Elastic constant C12, elastic constant C11, elastic constant C33 and volume per atom of crystals that contain selenium

For 12 crystals that contain selenium I calculated the elastic constant C12, elastic constant C11, elastic constant C33 and volume per atom with PET-OMat-S+D3(BJ), using UPET 0.3.1. The results are in the table below.

\begin{tabular}{lrrrr}
\hline
crystal & C12 (GPa) & C11 (GPa) & C33 (GPa) & volume per atom (Å³) \\
\hline
MoSe2 (P6\_3/mmc) & 47 & 171.3 & 60.13 & 19.78 \\
Al3CuP2Se2 (P-4m2) & 37 & 140.7 & 111.54 & 20.72 \\
ZrHf2Se5S (P3m1) & 28 & 121.5 & 51.67 & 23.87 \\
GeSn3Se6S2 (P-3m1) & 33 & 99.3 & 17.27 & 23.98 \\
ZrHfSnSe6 (P3m1) & 29 & 110.9 & 50.36 & 24.85 \\
ZnCdSe2 (R3m) & 39 & 82.8 & 98.76 & 25.59 \\
MgSc2Se4 (R-3m) & 26 & 53.9 & 41.79 & 26.64 \\
MgZn2Te2Se (I-4m2) & 22 & 79.8 & 66.08 & 27.75 \\
In8Te2Se3S3 (P3m1) & 23 & 62.1 & 38.57 & 29.47 \\
Mg3Te2Se (P3m1) & 33 & 60.2 & 65.35 & 30.50 \\
In2TeSe (P3m1) & 21 & 55.0 & 35.25 & 32.16 \\
Cd5Te4Se (I-4) & 33 & 54.8 & 50.60 & 33.42 \\
\hline
\end{tabular}

On the whole, elastic constant C11 falls as volume per atom rises in this table, with some exceptions. Mg3Te2Se does not fit the trend. Compared with MgSc2Se4, its volume per atom is larger (30.50 Å³ against 26.64 Å³), while its elastic constant C11 is higher (60.2 GPa against 53.9 GPa). Of the entries, 5 contain tellurium. Their mean volume per atom is 30.66 Å³, while the other crystals come to 23.63 Å³. Volume per atom ranges from 19.78 Å³ for MoSe2 up to 33.42 Å³ for Cd5Te4Se.

Whether these crystals can all be made is outside what the calculations show, and a few of them exist only on paper.